Comparing density and mean nearest-neighbour distance across crystals of space group Amm2

In this section we compare 13 crystals of space group Amm2. With PET-MAD-S 1.6 in UPET, we calculate their density and mean nearest-neighbour distance, which the table lists. We obtain the mean atomic mass from the formula, not from the calculations.

| crystal | mean atomic mass (u) | density (g/cm³) | mean nearest-neighbour distance (Å) |
|---|---|---|---|
| Ba3ZrTi2O9 | 49.5 | 6.09 | 2.13 |
| RbNbO3 | 45.3 | 5.41 | 2.07 |
| BaTiO3 | 46.6 | 5.95 | 2.06 |
| Nb2Al3CuRu4 | 73.5 | 8.49 | 2.59 |
| Zr2HfTiO8 | 44.7 | 6.78 | 2.00 |
| AlIn3SbAs2P | 84.3 | 5.02 | 2.54 |
| Hf3Nb5C8 | 68.5 | 9.79 | 2.24 |
| Ca2Mg2ScHfGe4 | 64.3 | 5.08 | 2.72 |
| CsSnIBr2 | 107.7 | 4.23 | 3.17 |
| Ga3InAs3P | 72.5 | 5.10 | 2.46 |
| Cs2Pb2Cl5F | 87.6 | 4.40 | 2.85 |
| Ni2AsP | 55.8 | 7.04 | 2.33 |
| Zn3CdTe4 | 102.4 | 5.64 | 2.67 |

As a rule, the table shows a larger mean nearest-neighbour distance for crystals whose mean atomic mass is higher. AlIn3SbAs2P does not follow this trend. Its mean atomic mass is higher than that of Ca2Mg2ScHfGe4 (84.3 u against 64.3 u), but its mean nearest-neighbour distance is smaller (2.54 Å against 2.72 Å). CsSnIBr2 has the largest mean nearest-neighbour distance in the table (3.17 Å), and Zr2HfTiO8 has the smallest mean nearest-neighbour distance (2.00 Å).